Computed minimum direct gaps for crystals that contain germanium

We calculated the minimum direct gaps of 15 crystals that contain germanium with LDA as implemented in GPAW, and the table that follows reports the values obtained. Before these calculations, the crystal structures had been relaxed with r2SCAN. The mean atomic mass is included for comparison. It follows from the formula and is not an outcome of the calculations.

| crystal | structure | minimum direct gap (eV) | mean atomic mass (u) |
|---|---|---|---|
| Si5GeN8 | I-4 | 3.808 | 23.2 |
| ZrSi2GeO8 | I-42m | 3.640 | 29.0 |
| Tl3GeF7 | P4/mbm | 3.349 | 74.4 |
| SiGePbO6 | P2 | 1.690 | 44.9 |
| SiGeSn2O8 | Cmmm | 1.513 | 38.8 |
| MgGeO2 | Pnma | 1.202 | 32.2 |
| Si2GePbO8 | P3m1 | 0.858 | 38.7 |
| GeTe | R3m | 0.792 | 100.1 |
| Ge7C5 | R3 | 0.691 | 47.4 |
| Li2CdGeTe4 | I-42m | 0.664 | 88.7 |
| Si7Ge | P-4m2 | 0.561 | 33.7 |
| RbGeI3 | cubic perovskite | 0.445 | 107.8 |
| GeSn2Te2Se | P3m1 | 0.443 | 107.4 |
| SiGe | wurtzite | 0.430 | 50.4 |
| KGeI3 | cubic perovskite | 0.402 | 98.5 |

As a rule, though not without exceptions, the crystals with a higher mean atomic mass are those with a smaller minimum direct gap. One pair that departs from this trend is Tl3GeF7 and Si7Ge. Although the mean atomic mass of Tl3GeF7 is higher (74.4 u compared with 33.7 u), its minimum direct gap of 3.349 eV is larger than the 0.561 eV found for Si7Ge. Another exception is found when GeTe is compared with SiGe. With 100.1 u against 50.4 u, GeTe has the higher mean atomic mass of the two, yet its minimum direct gap is larger, namely 0.792 eV as opposed to 0.430 eV for SiGe.